## Computed effective electron mass, minimum direct gap, mean nearest-neighbour distance and formation energy for crystals that contain oxygen

The table below lists the effective electron mass, minimum direct gap, mean nearest-neighbour distance and formation energy of 13 crystals that contain oxygen. I calculated all values with PBEsol in CP2K. I cannot tell from these calculations whether every crystal here can actually be made. Some of them are known only on paper.

```
crystal             electron mass (mₑ)  minimum direct gap (eV)  mean nearest-neighbour distance (Å)  formation energy (eV/atom)
LaY2Sc3O9 (Cm)                   0.975                     3.34                                 2.13                      -3.506
Ba2SrHf3O9 (P-3m1)               0.442                     3.81                                 2.24                      -3.530
LuTaPb2O6 (R3)                   1.096                     1.63                                 2.09                      -2.349
GaInO3 (R-3)                     0.163                     1.61                                 2.00                      -1.728
SiGe2SnO8 (Immm)                 0.214                     1.35                                 1.87                      -1.813
Ca2ZrHfO6 (I4/m)                 0.831                     3.94                                 2.14                      -3.414
La2LuAlO6 (R-3)                  0.964                     4.45                                 2.05                      -3.395
GeSiO3 (Amm2)                    0.462                     2.58                                 1.77                      -1.923
ScInO3 (R-3)                     0.440                     2.91                                 2.07                      -2.523
BaCaZr2O6 (Amm2)                 0.684                     3.62                                 2.16                      -3.320
Na2TaNbO6 (Fm-3m)                0.386                     1.84                                 2.13                      -2.663
HfO2 (rutile)                    0.743                     3.97                                 2.07                      -3.677
LuScTa2O8 (I-4m2)                1.168                     3.98                                 1.89                      -3.151
```

Among these crystals, the minimum direct gap of La2LuAlO6 is largest, at 4.45 eV, while that of SiGe2SnO8 is smallest, at 1.35 eV. Crystals with a larger minimum direct gap mostly have a lower formation energy. One counterexample is LuScTa2O8 compared with LaY2Sc3O9. Its minimum direct gap is larger (3.98 eV versus 3.34 eV), while its formation energy is higher (-3.151 eV/atom versus -3.506 eV/atom). The mean minimum direct gap is 3.91 eV among the 3 crystals that contain hafnium and 2.73 eV among the others.